Below are the calculated density of states near the Fermi level and defect formation energy of 10 carbon interstitials. All values come from PBEsol calculations in Quantum ESPRESSO.

```json
[
  {"crystal": "WMo5", "crystal structure": "P4/mmm", "defect": "C interstitial, cell of 25 atoms", "DOS within 0.4 eV of the Fermi level (states/eV per atom)": 0.6, "defect formation energy (eV)": 1.772},
  {"crystal": "Nb6C5N", "crystal structure": "P-31m", "defect": "C interstitial, cell of 37 atoms", "DOS within 0.4 eV of the Fermi level (states/eV per atom)": 0.4, "defect formation energy (eV)": 3.664},
  {"crystal": "Co", "crystal structure": "fcc", "defect": "C interstitial, cell of 28 atoms", "DOS within 0.4 eV of the Fermi level (states/eV per atom)": 1.0, "defect formation energy (eV)": 0.474},
  {"crystal": "YSi2", "crystal structure": "P6/mmm", "defect": "C interstitial, cell of 25 atoms", "DOS within 0.4 eV of the Fermi level (states/eV per atom)": 0.5, "defect formation energy (eV)": 1.660},
  {"crystal": "TiN", "crystal structure": "NiAs type", "defect": "C interstitial, cell of 37 atoms", "DOS within 0.4 eV of the Fermi level (states/eV per atom)": 0.4, "defect formation energy (eV)": 5.453},
  {"crystal": "Zr2InC", "crystal structure": "P6_3/mmc", "defect": "C interstitial, cell of 33 atoms", "DOS within 0.4 eV of the Fermi level (states/eV per atom)": 0.4, "defect formation energy (eV)": 2.237},
  {"crystal": "Nb2CS", "crystal structure": "P6_3/mmc", "defect": "C interstitial, cell of 33 atoms", "DOS within 0.4 eV of the Fermi level (states/eV per atom)": 0.4, "defect formation energy (eV)": 3.604},
  {"crystal": "ScN", "crystal structure": "rock salt", "defect": "C interstitial, cell of 33 atoms", "DOS within 0.4 eV of the Fermi level (states/eV per atom)": 0.1, "defect formation energy (eV)": 5.205},
  {"crystal": "CoNi2Si6", "crystal structure": "Immm", "defect": "C interstitial, cell of 37 atoms", "DOS within 0.4 eV of the Fermi level (states/eV per atom)": 0.2, "defect formation energy (eV)": 4.010},
  {"crystal": "HfTiNbC3", "crystal structure": "P3m1", "defect": "C interstitial, cell of 25 atoms", "DOS within 0.4 eV of the Fermi level (states/eV per atom)": 0.3, "defect formation energy (eV)": 4.222}
]
```

The density of states near the Fermi level and the defect formation energy tend to run in opposite directions: a higher density of states near the Fermi level usually comes with a lower defect formation energy. The C interstitial in TiN and the C interstitial in CoNi2Si6 run against this tendency. The density of states near the Fermi level is 0.4 states/eV per atom for the C interstitial in TiN and 0.2 states/eV per atom for the C interstitial in CoNi2Si6, but the defect formation energy of the C interstitial in TiN, 5.453 eV, is higher than that of the C interstitial in CoNi2Si6, 4.010 eV. The density of states near the Fermi level ranges from 0.1 states/eV per atom for the C interstitial in ScN to 1.0 states/eV per atom for the C interstitial in Co.

The defects carry no charge, and the pure elements serve as the reservoir for exchanged atoms in the energies.